The values of minimum direct gap and volume per atom in this table are calculated, not measured. They come from PBEsol runs in VASP for 9 crystals that contain oxygen. Some of these crystals exist only on paper. The calculations do not tell which of them can be made.

| crystal | minimum direct gap (eV) | volume per atom (Å³) |
|---|---|---|
| Li2NiO2 (Immm) | 0.987 | 9.184 |
| Hf2TiO6 (P-3m1) | 2.000 | 10.083 |
| AlCuW2O8 (P2) | 0.800 | 10.358 |
| CaZnW2O8 (P2) | 3.259 | 11.986 |
| Ti2SnPb3O9 (P4mm) | 2.081 | 12.886 |
| La2WO6 (I-42m) | 4.161 | 16.317 |
| RbBiO2 (R-3m) | 1.571 | 18.299 |
| Cs3GaO3 (C2/m) | 2.866 | 22.701 |
| HfSiO4 (Fmmm) | 4.393 | 23.472 |

The minimum direct gap and the volume per atom tend to rise together. Some crystals do not follow this. Compare CaZnW2O8 with RbBiO2. The minimum direct gap of CaZnW2O8 is larger, at 3.259 eV versus 1.571 eV. Its volume per atom, at 11.986 Å³ versus 18.299 Å³, is smaller all the same.

La2WO6 and Cs3GaO3 form a further exception. La2WO6 has the larger minimum direct gap, 4.161 eV against 2.866 eV, yet its volume per atom is smaller, 16.317 Å³ against 22.701 Å³. HfSiO4 has the largest minimum direct gap in the table, at 4.393 eV. AlCuW2O8 has the smallest, at 0.800 eV.